Band gap, mean nearest-neighbour distance, work function and density of states near the Fermi level across films with (11-20) faces

I ran PBE calculations in SIESTA for 12 films with (11-20) faces. The table gives their band gap, mean nearest-neighbour distance, work function and density of states near the Fermi level.

```json
[
  {"crystal": "Ti2O(11-20)", "crystal structure": "CdI2 type", "film": "6.0 Å", "band gap (eV)": 0.000, "mean nearest-neighbour distance (Å)": 2.04, "work function (eV)": 2.5, "DOS within 0.2 eV of the Fermi level (states/eV per atom)": 0.997},
  {"crystal": "LiNiSO(11-20)", "crystal structure": "R3m", "film": "6.1 Å", "band gap (eV)": 0.000, "mean nearest-neighbour distance (Å)": 1.97, "work function (eV)": 4.7, "DOS within 0.2 eV of the Fermi level (states/eV per atom)": 0.639},
  {"crystal": "FeNi(11-20)", "crystal structure": "WC type", "film": "7.4 Å", "band gap (eV)": 0.000, "mean nearest-neighbour distance (Å)": 2.44, "work function (eV)": 3.7, "DOS within 0.2 eV of the Fermi level (states/eV per atom)": 1.032},
  {"crystal": "ZnSnN2(11-20)", "crystal structure": "P-6m2", "film": "5.5 Å", "band gap (eV)": 0.000, "mean nearest-neighbour distance (Å)": 2.10, "work function (eV)": 4.5, "DOS within 0.2 eV of the Fermi level (states/eV per atom)": 0.327},
  {"crystal": "ZnCuSe2(11-20)", "crystal structure": "R3m", "film": "7.9 Å", "band gap (eV)": 0.000, "mean nearest-neighbour distance (Å)": 2.40, "work function (eV)": 5.7, "DOS within 0.2 eV of the Fermi level (states/eV per atom)": 0.645},
  {"crystal": "NbSbF(11-20)", "crystal structure": "R3m", "film": "7.6 Å", "band gap (eV)": 0.000, "mean nearest-neighbour distance (Å)": 2.37, "work function (eV)": 4.7, "DOS within 0.2 eV of the Fermi level (states/eV per atom)": 0.569},
  {"crystal": "TaN(11-20)", "crystal structure": "WC type", "film": "8.7 Å", "band gap (eV)": 0.000, "mean nearest-neighbour distance (Å)": 2.16, "work function (eV)": 4.1, "DOS within 0.2 eV of the Fermi level (states/eV per atom)": 0.532},
  {"crystal": "Ag2F(11-20)", "crystal structure": "CdI2 type", "film": "7.6 Å", "band gap (eV)": 0.000, "mean nearest-neighbour distance (Å)": 2.46, "work function (eV)": 4.3, "DOS within 0.2 eV of the Fermi level (states/eV per atom)": 0.116},
  {"crystal": "SrLa(11-20)", "crystal structure": "WC type", "film": "3.9 Å", "band gap (eV)": 0.000, "mean nearest-neighbour distance (Å)": 3.77, "work function (eV)": 1.3, "DOS within 0.2 eV of the Fermi level (states/eV per atom)": 2.220},
  {"crystal": "PtTeSe(11-20)", "crystal structure": "P3m1", "film": "9.8 Å", "band gap (eV)": 0.000, "mean nearest-neighbour distance (Å)": 2.56, "work function (eV)": 4.9, "DOS within 0.2 eV of the Fermi level (states/eV per atom)": 0.427},
  {"crystal": "WN(11-20)", "crystal structure": "WC type", "film": "14.4 Å", "band gap (eV)": 0.000, "mean nearest-neighbour distance (Å)": 2.17, "work function (eV)": 4.2, "DOS within 0.2 eV of the Fermi level (states/eV per atom)": 0.515},
  {"crystal": "NiAg(11-20)", "crystal structure": "WC type", "film": "8.2 Å", "band gap (eV)": 0.000, "mean nearest-neighbour distance (Å)": 2.50, "work function (eV)": 4.0, "DOS within 0.2 eV of the Fermi level (states/eV per atom)": 1.222}
]
```

The mean nearest-neighbour distance of SrLa(11-20) is the largest here, 3.77 Å. The mean nearest-neighbour distance of LiNiSO(11-20) is the smallest, 1.97 Å. Knowing the density of states near the Fermi level of a crystal here tells you little about its mean nearest-neighbour distance.